Calculated effective electron mass, band gap, mean nearest-neighbour distance and bulk modulus of crystals that contain barium

The table lists the effective electron mass, band gap, mean nearest-neighbour distance and bulk modulus of 12 crystals that contain barium, calculated with PBE in SIESTA 5.4.2.

| crystal | structure | electron mass (mₑ) | band gap (eV) | mean nearest-neighbour distance (Å) | bulk modulus (GPa) |
|---|---|---|---|---|---|
| Ba4SeS3 | Pm-3m | 0.4 | 2.374 | 3.257 | 40.7 |
| Ba2ZrPbO6 | Fm-3m | 0.4 | 1.636 | 2.292 | 128.7 |
| BaF2 | fluorite | 0.5 | 6.682 | 2.702 | 63.3 |
| BaSrCa2F8 | P2/m | 0.5 | 6.521 | 2.419 | 75.5 |
| BaS | rock salt | 0.4 | 2.390 | 3.221 | 43.0 |
| BaTiO3 | cubic perovskite | 0.6 | 1.705 | 2.182 | 163.5 |
| Ba4Se3S | Pm-3m | 0.4 | 2.396 | 3.314 | 38.2 |
| BaSnS2 | R-3m | 0.3 | 1.401 | 3.065 | 47.7 |
| Ba2TaAlO6 | Fm-3m | 0.9 | 3.541 | 2.170 | 160.8 |
| BaSrHf2O6 | Fm-3m | 0.5 | 3.573 | 2.264 | 158.4 |
| Ba2LaNbO6 | C2/m | 0.8 | 3.036 | 2.199 | 119.0 |
| BaO2 | I4/mmm | 0.6 | 2.395 | 1.920 | 66.2 |

The highest bulk modulus belongs to BaTiO3, at 163.5 GPa. The lowest bulk modulus belongs to Ba4Se3S, at 38.2 GPa. Where the bulk modulus is higher, the mean nearest-neighbour distance is usually smaller. BaSrHf2O6 runs against this: its bulk modulus is higher than that of BaO2 (158.4 GPa against 66.2 GPa), yet its mean nearest-neighbour distance is larger (2.264 Å against 1.920 Å). Averaged over the 6 crystals that contain oxygen, the bulk modulus is 132.8 GPa. Averaged over the others, it is 51.4 GPa.